# Crystals of two elements, calculated longitudinal speed of sound, density, mean nearest-neighbour distance and elastic constant C12

I calculated the longitudinal speed of sound, density, mean nearest-neighbour distance and elastic constant C12 for 10 crystals of two elements with PBEsol, using SIESTA, and list the results below.

```json
[
  {"crystal": "Au2O", "structure": "Pn-3m", "longitudinal speed of sound (km/s)": 3.136, "density (g/cm³)": 13.05, "mean nearest-neighbour distance (Å)": 2.038, "C12 (GPa)": 121.63},
  {"crystal": "GeSe", "structure": "rock salt", "longitudinal speed of sound (km/s)": 4.706, "density (g/cm³)": 5.64, "mean nearest-neighbour distance (Å)": 2.816, "C12 (GPa)": 4.82},
  {"crystal": "ScS", "structure": "rock salt", "longitudinal speed of sound (km/s)": 7.159, "density (g/cm³)": 3.74, "mean nearest-neighbour distance (Å)": 2.577, "C12 (GPa)": 30.41},
  {"crystal": "BaPb2", "structure": "CdI2 type", "longitudinal speed of sound (km/s)": 2.654, "density (g/cm³)": 8.33, "mean nearest-neighbour distance (Å)": 3.231, "C12 (GPa)": 25.52},
  {"crystal": "NbS", "structure": "I4_1md", "longitudinal speed of sound (km/s)": 7.029, "density (g/cm³)": 6.82, "mean nearest-neighbour distance (Å)": 2.495, "C12 (GPa)": 150.95},
  {"crystal": "NaTl3", "structure": "Cu3Au type", "longitudinal speed of sound (km/s)": 2.083, "density (g/cm³)": 9.66, "mean nearest-neighbour distance (Å)": 3.381, "C12 (GPa)": 26.64},
  {"crystal": "Nb3Au", "structure": "Pm-3n", "longitudinal speed of sound (km/s)": 5.206, "density (g/cm³)": 11.34, "mean nearest-neighbour distance (Å)": 2.669, "C12 (GPa)": 115.22},
  {"crystal": "MoO3", "structure": "P4/nmm", "longitudinal speed of sound (km/s)": 7.464, "density (g/cm³)": 4.26, "mean nearest-neighbour distance (Å)": 1.812, "C12 (GPa)": 170.05},
  {"crystal": "AlRu", "structure": "CsCl type", "longitudinal speed of sound (km/s)": 6.809, "density (g/cm³)": 8.02, "mean nearest-neighbour distance (Å)": 2.583, "C12 (GPa)": 157.22},
  {"crystal": "SiO2", "structure": "rutile", "longitudinal speed of sound (km/s)": 11.586, "density (g/cm³)": 4.21, "mean nearest-neighbour distance (Å)": 1.768, "C12 (GPa)": 211.75}
]
```

I see a general tendency for the mean nearest-neighbour distance to decrease as the elastic constant C12 increases. The tendency does not hold for NaTl3 and GeSe. Although NaTl3 has the higher elastic constant C12, 26.64 GPa compared with 4.82 GPa, its mean nearest-neighbour distance of 3.381 Å is larger than the 2.816 Å of GeSe. SiO2 has the highest elastic constant C12 in the table, at 211.75 GPa, and GeSe the lowest, at 4.82 GPa.